## Calculated values of maximum gap near the Fermi level and distance to the site's neighbours across point defects in crystals that contain silicon

Using r2SCAN+rVV10 as implemented in the unnamed code, we computed the maximum gap near the Fermi level and distance to the site's neighbours of 9 point defects in crystals that contain silicon. The table below summarizes these values.

\begin{tabular}{lrrrr}
\hline
crystal & crystal structure & defect & max. gap near the Fermi level (eV) & mean distance to neighbours (Å) \\
\hline
CuSiO3 & Pmma & 25\% Al & 1.8 & 1.750 \\
MgCu2SiS4 & Pmn2\_1 & Ga-doped, cell of 32 atoms & 2.2 & 2.264 \\
VCoSi & half-Heusler & 12.5\% Pd & 0.7 & 2.442 \\
CdCuAgSiTe4 & I-4 & 12.5\% Pb & 0.6 & 3.058 \\
In2Si2O7 & C2/m & Ga-doped, cell of 44 atoms & 2.9 & 1.820 \\
SiSn6O8 & F-43m & Pb-doped, cell of 30 atoms & 1.5 & 2.225 \\
Si & Cmcm & S-doped, cell of 60 atoms & 0.3 & 2.448 \\
Si3N4 & P6\_3/m & 4.17\% Nb & 2.1 & 1.976 \\
SiN2 & Pa-3 & Bi-doped, cell of 48 atoms & 2.1 & 2.186 \\
\hline
\end{tabular}

The maximum gap near the Fermi level ranges from 0.3 eV for S-doped Si up to 2.9 eV for Ga-doped In2Si2O7. Crystals with a larger distance to the site's neighbours tend to have a smaller maximum gap near the Fermi level. An exception is Ga-doped MgCu2SiS4: its distance to the site's neighbours is larger than that of CuSiO3 with 25% Al (2.264 Å against 1.750 Å), yet its maximum gap near the Fermi level is larger (2.2 eV against 1.8 eV).